For 8 crystals that contain bismuth, the densities of states near the Fermi level were calculated with PBEsol in FLEUR MaX-R8.1 and collected in the table below. The crystal structures had been relaxed with LDA before these calculations. The mean atomic mass was worked out from the formula and was not part of the computed results.

| crystal | structure | DOS within 0.2 eV of the Fermi level (states/eV per atom) | mean atomic mass (u) |
|---|---|---|---|
| Tl2BiSb | P-4m2 | 0.18 | 185 |
| Au2BiSb | P4/mmm | 0.48 | 181 |
| GePbBi2 | R3m | 0.57 | 174 |
| Ta2Nb2Bi3As | C2 | 0.27 | 156 |
| GaBi | R-3m | 0.53 | 139 |
| GaBi | NiAs type | 0.56 | 139 |
| GaBi | CsCl type | 0.55 | 139 |
| TiCo2Bi | Heusler | 1.30 | 94 |

Of all entries, TiCo2Bi had the highest density of states near the Fermi level, at 1.30 states/eV per atom, and Tl2BiSb the lowest, at 0.18 states/eV per atom. A higher mean atomic mass tended to go with a lower density of states near the Fermi level in this table. An example that did not follow was GePbBi2 against GaBi (R-3m). The mean atomic mass was 174 u for GePbBi2 and 139 u for GaBi (R-3m), yet the density of states near the Fermi level of GePbBi2 (0.57 states/eV per atom) was higher than that of GaBi (R-3m) (0.53 states/eV per atom).